## Change in volume per atom and gap between filled and empty levels across a set of point defects in crystals that contain tantalum

For 14 point defects in crystals that contain tantalum, the change in volume per atom and gap between filled and empty levels were calculated with r2SCAN using the unnamed plane-wave code, and the results are collected in the following table.

```
crystal	crystal structure	defect	change in volume (%)	gap between filled and empty levels (eV)
Na2TaNbO6	R3	N-doped, cell of 30 atoms	0.783	0.36
Ta2O5	Pmmn	6.25% Sb	-0.199	2.82
KTaO3	cubic perovskite	16.7% N	2.263	0.00
Mg2TaN3	C2/m	Zr-doped, cell of 36 atoms	1.288	0.00
YTaO4	C2/c	Mo-doped, cell of 24 atoms	-0.134	0.69
LiTaO3	R3c	Si-doped, cell of 40 atoms	4.059	0.60
TaNbO5	P1	Ti-doped, cell of 42 atoms	-0.510	0.00
TaBiO4	P-1	Sb-doped, cell of 24 atoms	0.351	3.29
TaAs	I4_1md	Bi-doped, cell of 36 atoms	1.724	0.00
Ba2TaAlO6	Fm-3m	Hf-doped, cell of 40 atoms	3.231	0.00
LuTa2InO8	P2	Hf-doped, cell of 48 atoms	-0.257	0.00
TaGaO4	P2/c	6.25% S	4.730	2.67
TaNO	P2_1/c	Hf-doped, cell of 24 atoms	1.205	0.00
TaNb2N3	Cm	25% W	-0.530	0.00
```

Among all entries, the largest change in volume per atom is found for TaGaO4 with 6.25% S and the smallest change in volume per atom for TaNb2N3 with 25% W, with values of 4.730 % and -0.530 % respectively. Within this set, the change in volume per atom of a crystal gives little indication of its gap between filled and empty levels.